This table holds volume per atom and density for 11 crystals of space group Pm. The values come from MACE-MPA-0 calculations in MACE. No calculation enters the mean atomic mass, which follows from the formula.

| crystal | volume per atom (Å³) | density (g/cm³) | mean atomic mass (u) |
|---|---|---|---|
| FeCo2NiPd4 | 13.57 | 10.1 | 82 |
| InGe4BiSb2Te10 | 32.59 | 6.0 | 119 |
| AlGa2InAs2N2 | 17.70 | 5.4 | 57 |
| BaSrIn2As2 | 31.24 | 5.4 | 101 |
| HfTaSiGe | 16.65 | 11.5 | 115 |
| V3In3N8 | 14.93 | 4.8 | 44 |
| Mn2Fe2CoNiPt2 | 13.00 | 11.6 | 91 |
| Ga3AlN4 | 11.44 | 5.3 | 37 |
| SiGe15 | 23.27 | 5.0 | 70 |
| Zn2Cd2SeS3 | 23.98 | 4.6 | 66 |
| Na2TeH2O | 18.70 | 2.8 | 32 |

The highest density belongs to Mn2Fe2CoNiPt2, the lowest to Na2TeH2O. The mean atomic mass tends to be higher where the density is higher.

Mn2Fe2CoNiPt2 runs against this: its density is higher than that of InGe4BiSb2Te10 (11.6 g/cm³ against 6.0 g/cm³), but its mean atomic mass is lower (91 u against 119 u). InGe4BiSb2Te10 is less dense than Mn2Fe2CoNiPt2 although its atoms are heavier, because they take up more room: 32.59 Å³ per atom against 13.00 Å³. Density is mean atomic mass divided by volume per atom, so this accounts for the difference. BaSrIn2As2 and Ga3AlN4 have nearly the same density (5.4 g/cm³ and 5.3 g/cm³) but clearly different mean atomic mass: 101 u against 37 u. Calculations of this kind do not show whether all of these crystals can be made, and some exist only on paper.